The table below gives the band gap and ionisation energy of 10 films that contain tellurium, calculated with PBE in Quantum ESPRESSO.

```
crystal            crystal structure                     film  band gap (eV)  ionisation energy (eV)
MgCd2Te3(11-20)                 P3m1                    4.6 Å           2.21                   5.565
Zn4TeSe2S(11-20)                P3m1                    6.1 Å           2.10                   5.708
Zn5Te3Se2(11-20)                 R3m                    8.5 Å           1.68                   5.384
ZnCd3HgTe5(11-20)                R3m                    6.9 Å           1.27                   5.208
ZnHgTeSe(11-20)                  R3m                    8.8 Å           1.04                   5.299
Hg2TeSe(11-20)                  P3m1                    6.9 Å           0.97                   5.363
Cd3TeSe2(110)                      –  13 Å, Te at the surface           0.88                   5.254
CdPbTe2(100)                  Pmn2_1                    9.1 Å           0.83                   5.081
Ge2SnTeSe2(11-20)               P3m1                    8.3 Å           0.80                   4.849
Sc2GeTe3Se(010)                 Imm2                    8.8 Å           0.53                   4.629
```

Crystals with a higher ionisation energy tend to have a larger band gap as well. The trend does not hold for Hg2TeSe(11-20) and ZnCd3HgTe5(11-20). Although Hg2TeSe(11-20) has a higher ionisation energy (5.363 eV versus 5.208 eV), its band gap is smaller, at 0.97 eV compared with 1.27 eV.

Among these crystals, MgCd2Te3(11-20) has the largest band gap (2.21 eV) and Sc2GeTe3Se(010) the smallest (0.53 eV). Compare Zn5Te3Se2(11-20) (ionisation energy 5.384 eV, band gap 1.68 eV) with Hg2TeSe(11-20) (ionisation energy 5.363 eV, band gap 0.97 eV): the first property is nearly equal, the second is not.